For 6 crystals that contain germanium, the c-axis phonon-limited resistivity at 300 K, basal-plane Drude plasma energy and Young's modulus were calculated with PBEsol using the unnamed plane-wave code. The results are collected in the following table.

| crystal | c-axis phonon-limited resistivity at 300 K (μΩ cm) | basal-plane Drude plasma energy (eV) | Young's modulus (GPa) |
|---|---|---|---|
| MoSiGe (I4mm) | 14.3 | 2.113 | 393.5 |
| Mo2Si3Ge (P4mm) | 13.2 | 2.129 | 414.1 |
| ZrTaGe2 (P4/mmm) | 40.2 | 4.236 | 158.3 |
| TiTaGe2 (R-3m) | 56.0 | 4.335 | 140.4 |
| VSiGe (P4/nmm) | 16.6 | 4.839 | 292.5 |
| VSiGe (I4mm) | 14.5 | 4.941 | 303.6 |

Sorted by Young's modulus, the crystals appear in exactly the reverse of their order by c-axis phonon-limited resistivity at 300 K. The highest Young's modulus in the table belongs to Mo2Si3Ge (414.1 GPa), the lowest to TiTaGe2 (140.4 GPa).